Crystals that contain oxygen, density of states near the Fermi level, formation energy, volume per atom and band gap

Calculated density of states near the Fermi level, formation energy, volume per atom and band gap of 12 crystals that contain oxygen are given below. Method: PBE. Program: Quantum ESPRESSO. PBE usually overestimates volumes slightly. Densities are therefore slightly underestimated.

| crystal | DOS within 0.2 eV of the Fermi level (states/eV per atom) | formation energy (eV/atom) | volume per atom (Å³) | band gap (eV) |
|---|---|---|---|---|
| In2TeO (R-3m) | 0.36 | -0.40 | 22.00 | 0.000 |
| NbRuPb2O6 (I4/m) | 0.34 | -1.57 | 13.04 | 0.000 |
| Sr2TiNbO6 (I4/m) | 0.23 | -3.02 | 12.78 | 0.000 |
| CdCu2O3 (I-4m2) | 0.47 | -0.55 | 12.73 | 0.000 |
| Ca2TiNbO6 (P4/mmm) | 0.20 | -2.93 | 12.42 | 0.000 |
| La2VMnO6 (Fm-3m) | 0.85 | -2.66 | 12.04 | 0.000 |
| CaOsO3 (I4/mcm) | 0.54 | -1.67 | 11.97 | 0.000 |
| CaFeO2 (P4/mmm) | 0.44 | -2.00 | 11.94 | 0.000 |
| Li4NbO4 (I4/m) | 0.03 | -2.17 | 10.86 | 0.000 |
| LiFePd2O4 (C2/m) | 0.47 | -0.99 | 10.68 | 0.000 |
| LiScFe2O4 (P4/mmm) | 0.43 | -1.82 | 10.25 | 0.000 |
| MnCrO4 (Cmmm) | 0.31 | -1.78 | 9.50 | 0.000 |

Sorting by volume per atom gives no clear pattern in formation energy. The volume per atom of In2TeO, 22.00 Å³, is the largest in the table. That of MnCrO4, 9.50 Å³, is the smallest. The volume per atom of Sr2TiNbO6 (12.78 Å³) is close to that of CdCu2O3 (12.73 Å³). Their formation energies differ clearly: -3.02 eV/atom against -0.55 eV/atom.